## Crystals that contain molybdenum: densities of states near the Fermi level

For 7 crystals that contain molybdenum, we calculated the densities of states near the Fermi level with MGGAC, using VASP. The results are collected in the table below. We did not relax the structures with the same method: that step was done with r2SCAN. Keep in mind that the mean atomic mass comes from the formula alone, not from the calculations.

| crystal | mean atomic mass (u) | DOS within 0.2 eV of the Fermi level (states/eV per atom) |
|---|---|---|
| RhIrMo6 (Pm-3) | 108.9 | 1.2 |
| Pd8Mo (I4/mmm) | 105.3 | 0.8 |
| WMo3N4 (P-6m2) | 66.0 | 0.5 |
| MoN (NiAs type) | 55.0 | 0.5 |
| CoNi2Mo2Si4 (P3m1) | 53.4 | 0.4 |
| GaMoO4 (Cmmm) | 38.3 | 0.2 |
| AlMoO4 (Cmmm) | 31.2 | 0.2 |

As a rule, the density of states near the Fermi level tends to be higher where the mean atomic mass is higher.